### Minimum direct gap and formation energy in crystals that contain gallium, calculated values

The table holds 20 crystals that contain gallium. It lists their minimum direct gap and formation energy. The unnamed code was used to compute these with r2SCAN+D3(BJ)-ATM. The column for mean atomic mass needs no calculation. It follows directly from the formula. Whether each of these crystals can be made remains open. Such calculations do not answer it. Some exist only on paper.

```
crystal            minimum direct gap (eV)  formation energy (eV/atom)  mean atomic mass (u)
GaInTe2 (P-6m2)                        0.9                       −0.42                109.94
GaInSb2 (Pmn2_1)                       0.2                       −0.20                107.02
Al2GaIn2Sb5 (R3m)                      0.3                       −0.20                 96.21
GaIn3Se4 (Cm)                          0.9                       −0.65                 91.26
GaAgSe2 (I-42d)                        0.9                       −0.53                 83.88
Ga5SbAs4 (Imm2)                        0.6                       −0.38                 77.01
GaSe (P6_3/mmc)                        1.5                       −0.68                 74.35
AlGa2InAs4 (Amm2)                      0.9                       −0.45                 72.62
LiGaSe2 (I-42d)                        2.8                       −1.06                 58.65
GaInAg2O4 (C2/m)                       1.3                       −1.32                 58.03
AlGa2InP4 (Amm2)                       1.7                       −0.51                 50.64
GaInCu2O4 (C2/m)                       1.1                       −1.40                 46.95
YGa6InN8 (C2/m)                        0.3                       −0.32                 45.88
Sr2NbGaO6 (Fm-3m)                      3.8                       −3.02                 43.39
Ga3InO6 (R-3)                          3.0                       −2.01                 42.00
GaCuO2 (P6_3/mmc)                      2.2                       −1.52                 41.32
Al2Ga2InN5 (Imm2)                      2.0                       −0.92                 37.83
Ga2O3 (Pbcn)                           3.5                       −2.05                 37.49
Ga2SiGeO7 (Cm)                         3.6                       −2.24                 32.01
Sc2AlGaN4 (Cm)                         1.9                       −1.47                 30.33
```

The minimum direct gap mostly falls as the formation energy grows. A few crystals may break this pattern. An exception: LiGaSe2 has a formation energy of −1.06 eV/atom, above the −1.47 eV/atom of Sc2AlGaN4. Its minimum direct gap, 2.8 eV, is larger than the 1.9 eV of Sc2AlGaN4. The 7 crystals that contain oxygen have a mean formation energy of −1.94 eV/atom. The remaining crystals average −0.60 eV/atom.